For 10 crystals that contain silver, minimum direct gaps were calculated with PBE0@PBE using GPAW. The results are listed below. Geometries come from an earlier relaxation with r2SCAN. The mean atomic mass column is derived from the formula and was not calculated.

```
crystal     structure  mean atomic mass (u)  minimum direct gap (eV)
TlAgSe           Pnma                   130                     1.86
Ag6SbPTe6         R3m                   112                     1.99
ZnAg2SnS4       I-42m                    66                     2.01
AgHgAsTe3          Cc                   128                     2.09
Ag3PS4         Pmn2_1                    60                     3.01
ZnAgF3           Pnma                    46                     4.32
Cs2AgBiCl6      Fm-3m                    80                     4.60
AgNO3             R3m                    34                     4.92
NaNb2AgO6          R3                    41                     4.96
Rb2YAgCl6       Fm-3m                    58                     6.59
```

Of all entries, Rb2YAgCl6 shows the largest minimum direct gap and TlAgSe the smallest: 6.59 eV against 1.86 eV. In most pairs of crystals, the one with the higher mean atomic mass has the smaller minimum direct gap. Cs2AgBiCl6 and Ag3PS4 do not fit this pattern. Mean atomic mass is higher for Cs2AgBiCl6 (80 u against 60 u), while its minimum direct gap is larger (4.60 eV against 3.01 eV). Not every crystal here is known to be makeable, since calculations of this kind do not show that. Some exist only on paper.